This page collects calculated mean nearest-neighbour distance, lattice parameter c and band gap for 9 crystals of space group P31m that contain tin. The calculations used PBE as implemented in GPAW. Band gaps from PBE typically underestimate the measured ones.

```
crystal        mean nearest-neighbour distance (Å)  c (Å)  band gap (eV)
SiGe6Sn5                                      2.58   7.07           0.00
PtSn2                                         2.74   5.64           0.00
Mg3SiSn2N6                                    1.92   5.46           0.00
Si9GeSn2                                      2.42   6.63           0.22
Si5Sn                                         2.40   6.59           0.27
Mg3Si2SnN6                                    1.86   5.38           0.42
MgZn3Sn2Se3S3                                 2.50   7.67           0.67
Mg2Zn3SnSe3S3                                 2.48   7.06           0.85
Si5SnC6                                       1.92   5.21           2.46
```

Sorting by mean nearest-neighbour distance roughly sorts by lattice parameter c too: a larger mean nearest-neighbour distance mostly goes with a larger lattice parameter c. An exception appears with PtSn2, whose mean nearest-neighbour distance of 2.74 Å exceeds that of Mg2Zn3SnSe3S3 (2.48 Å). Its lattice parameter c, 5.64 Å, is nevertheless smaller than that of Mg2Zn3SnSe3S3, 7.06 Å. PtSn2 has the largest mean nearest-neighbour distance, at 2.74 Å. Mg3Si2SnN6 has the smallest, at 1.86 Å.